### Table of band gaps for crystals that contain aluminium

This table holds calculated band gaps for 6 crystals that contain aluminium. I ran the calculations in SIESTA at the PBEsol+D3 level. Before the calculations, the crystal structures had been relaxed with HSE06. No calculation was needed for the mean atomic mass, since the formula fixes it.

```
crystal             band gap (eV)  mean atomic mass (u)
AlCdAsSe (R3m)                1.1                 73.32
AlGa3Ag4S8 (C2)               1.4                 57.76
AlGaAg2S4 (I-4)               1.6                 55.09
Al3GaAg4S8 (C2)               1.8                 52.41
SrAlGaSe4 (P4/nbm)            1.8                 71.46
AlAgS2 (I-42d)                2.1                 49.74
```

I find that a higher mean atomic mass usually goes with a smaller band gap here. One deviation concerns SrAlGaSe4 and AlGaAg2S4: with 71.46 u against 55.09 u, SrAlGaSe4 has the higher mean atomic mass, yet its band gap, 1.8 eV, is larger than the 1.6 eV of AlGaAg2S4. The band gap ranges from 1.1 eV for AlCdAsSe to 2.1 eV for AlAgS2.